Here 17 crystals that contain caesium are listed with volume per atom, band gap and bulk modulus. These values were calculated in the unnamed plane-wave code with PBE. The volumes here come from PBE. They are usually slightly too large, so the densities are slightly too low.

| crystal | structure | volume per atom (Å³) | band gap (eV) | bulk modulus (GPa) |
|---|---|---|---|---|
| Cs2MoCl6 | Fm-3m | 33.2 | 0.000 | 8.5 |
| Cs2WCl6 | Fm-3m | 32.8 | 0.000 | 8.6 |
| CsTlSnF6 | P3m1 | 21.6 | 4.955 | 8.6 |
| Cs2TiCl6 | Fm-3m | 33.1 | 2.267 | 8.6 |
| CsKPdBr4 | Pmmm | 40.4 | 1.304 | 9.1 |
| Cs2Rb3KBr6 | Cmmm | 38.2 | 3.978 | 13.4 |
| Cs2LaYZn2Te6 | C2/m | 39.0 | 1.526 | 16.5 |
| Cs3La3Si2Br4 | Cc | 42.0 | 0.696 | 17.2 |
| Cs3Rb2Ca2As3 | Imm2 | 39.3 | 0.180 | 17.3 |
| Cs5Ca2As3 | I4/mmm | 40.2 | 0.170 | 17.4 |
| CsYZnTe3 | Cmcm | 37.6 | 1.421 | 17.7 |
| CsRb4Ca2As3 | I4/mmm | 37.9 | 0.000 | 18.1 |
| CsScWMoO8 | P3m1 | 21.1 | 3.811 | 22.8 |
| CsScMo2O8 | P-3m1 | 21.0 | 3.622 | 23.1 |
| Cs3KPt2C4 | P3m1 | 28.9 | 1.175 | 34.2 |
| CsSe2O6 | Fd-3m | 13.7 | 0.000 | 109.1 |
| CsS2O6 | R-3m | 11.5 | 0.779 | 121.4 |

In the table, 3 crystals contain calcium. Their mean band gap is 0.117 eV, against 1.824 eV for the rest. No clear link between the band gap and the volume per atom appears in these data.